Band gaps of crystals of four elements

Calculations with vdW-DF-cx in Quantum ESPRESSO 7.5 supplied the band gaps shown for the 15 crystals of four elements in this table. The crystal structures used here had been relaxed beforehand with PBE. Unlike the other columns, the mean atomic mass comes from the formula alone and not from the calculations.

| crystal | mean atomic mass (u) | band gap (eV) |
|---|---|---|
| Ba2Pd4As3P (P4mm) | 95.6 | 0.0 |
| AlInB2As4 (R3m) | 57.9 | 0.0 |
| ZrHfPb2O6 (Pmm2) | 78.0 | 2.2 |
| Al2In3Sb2As3 (R3m) | 86.7 | 0.0 |
| BaHfInSi2 (Cmmm) | 97.4 | 0.0 |
| SrTi2PbO6 (P4/mmm) | 48.7 | 1.9 |
| Nb4BPS2 (P-3m1) | 59.7 | 0.0 |
| AlInB2N4 (R3m) | 27.4 | 0.8 |
| Zn6Te3Se2S (P31m) | 80.4 | 0.3 |
| Zn6Te3SeS2 (P31m) | 76.5 | 0.2 |
| NaLiSb2F12 (R-3m) | 31.3 | 4.8 |
| Nb2Mo2Se5S (Pm) | 80.5 | 0.0 |
| BaTi2PbO6 (P4/mmm) | 53.6 | 1.8 |
| WMoSi2Ge2 (P4mm) | 80.2 | 0.0 |
| Ba3SrNb2O9 (P-3m1) | 55.3 | 3.0 |

There is a broad tendency for the band gap to move opposite to the mean atomic mass, so that a higher mean atomic mass mostly comes with a smaller band gap. Compare Zn6Te3Se2S with AlInB2As4. The former has the higher mean atomic mass, 80.4 u against 57.9 u, but its band gap is larger, 0.3 eV against 0.0 eV. The same pattern is broken again by Ba3SrNb2O9 and AlInB2N4. Here Ba3SrNb2O9 shows the higher mean atomic mass (55.3 u, while AlInB2N4 has 27.4 u), and still the band gap of Ba3SrNb2O9, 3.0 eV, is larger than the 0.8 eV of AlInB2N4. Although ZrHfPb2O6 and Zn6Te3SeS2 are almost equal in mean atomic mass (78.0 u and 76.5 u), they differ markedly in band gap (2.2 eV and 0.2 eV).